Listed below are 6 crystals that contain magnesium with their minimum direct gap, entropy at 298 K, linear thermal expansion coefficient at 300 K and transverse speed of sound, each worked out in VASP with PBEsol.

| crystal | minimum direct gap (eV) | entropy at 298 K (J/(K·mol of atoms)) | linear thermal expansion at 300 K (×10⁻⁶/K) | transverse speed of sound (km/s) |
|---|---|---|---|---|
| MgCdO2 (P4/mmm) | 2.0 | 24.67 | 17 | 3.4 |
| MgSe (rock salt) | 2.5 | 32.98 | 17 | 3.2 |
| MgBeSe2 (P3m1) | 2.6 | 28.42 | 7 | 2.5 |
| MgZnSe2 (P-4m2) | 1.8 | 34.87 | 6 | 2.2 |
| Mg2ZnTe3 (I-4m2) | 1.8 | 39.78 | 6 | 1.8 |
| MgO (zinc blende) | 3.5 | 15.01 | 5 | 4.1 |

The entropy at 298 K and the minimum direct gap mostly pull in opposite directions here: a higher entropy at 298 K usually comes with a smaller minimum direct gap. Not all crystals follow this pattern. The entropy at 298 K is higher for MgSe (32.98 J/(K·mol of atoms)) than for MgCdO2 (24.67 J/(K·mol of atoms)), whereas the minimum direct gap of MgSe (2.5 eV) is larger than that of MgCdO2 (2.0 eV).